The following table holds calculated lattice parameter c, lattice parameter b, mean nearest-neighbour distance and band gap for 6 crystals of space group Pbcn. The calculations used LDA and were run in CP2K 2026.2.

```
crystal  c (Å)  b (Å)  mean nearest-neighbour distance (Å)  band gap (eV)
Mo2C      5.16  5.983                                 2.08            0.0
In2O3     5.58  5.502                                 2.13            0.9
Ga2O3     5.10  4.994                                 1.93            2.5
TiO2      4.84  5.441                                 1.86            2.6
Sc2O3     5.40  5.259                                 2.04            3.6
Al2O3     4.90  4.765                                 1.85            5.8
```

The largest band gap in the table belongs to Al2O3, the smallest band gap to Mo2C. On the whole, a larger band gap goes with a smaller lattice parameter b. TiO2 and Ga2O3 go against this tendency: TiO2 has the larger band gap of the two (2.6 eV against 2.5 eV), yet its lattice parameter b, 5.441 Å, is larger than that of Ga2O3, 4.994 Å. For Al2O3 5.8 eV, Ga2O3 2.5 eV, In2O3 0.9 eV, the band gap decreases each time the changing element is replaced by the one below it in the group.